## Minimum optical phonon frequency, maximum zone-centre phonon frequency without LO shift and volume per atom for crystals of space group Amm2

Listed: 12 crystals of space group Amm2, with their minimum optical phonon frequency, maximum zone-centre phonon frequency without LO shift and volume per atom from PET-OMAD-S calculations in UPET 0.3.1.

```
crystal,min. optical phonon at Γ (cm⁻¹),"max. phonon at Γ, no LO shift (cm⁻¹)",volume per atom (Å³)
La2CdGe,44.0,146,28.3
Mg4TeSe2S,35.5,310,26.8
LiNbS3,-129.4,445,22.7
NaAgCl2,28.6,210,22.0
Si7Sn,47.8,482,21.6
B4Sb3As,87.8,659,16.7
Zn3AlPt3Sn,48.4,343,15.2
Ti3Zn4W3,53.4,359,14.8
Ta2Ru3MoSi3,92.7,443,14.2
KNbO3,-41.9,564,12.9
TaNbB2,184.3,597,11.2
TaW2CN2,126.2,651,10.4
```

- Volume per atom: maximum 28.3 Å³ (La2CdGe), minimum 10.4 Å³ (TaW2CN2).
- Crystals with a larger volume per atom mostly have a lower maximum zone-centre phonon frequency without LO shift.
- This does not hold for LiNbS3 and Zn3AlPt3Sn. The volume per atom of LiNbS3, 22.7 Å³, exceeds the 15.2 Å³ of Zn3AlPt3Sn, but the maximum zone-centre phonon frequency without LO shift of LiNbS3 is higher: 445 cm⁻¹ against 343 cm⁻¹.
- Likewise, Si7Sn has a larger volume per atom than Ti3Zn4W3 (21.6 Å³ compared with 14.8 Å³), whereas its maximum zone-centre phonon frequency without LO shift is higher (482 cm⁻¹ compared with 359 cm⁻¹).
- NaAgCl2 and Si7Sn have nearly the same volume per atom (22.0 Å³ and 21.6 Å³) but clearly different maximum zone-centre phonon frequencies without LO shift: 210 cm⁻¹ and 482 cm⁻¹.
- Average volume per atom of the 3 crystals that contain tantalum: 11.9 Å³. Of the others: 20.1 Å³.

The phonon table uses negative numbers to denote imaginary frequencies. An imaginary frequency means the structure is unstable in the form considered.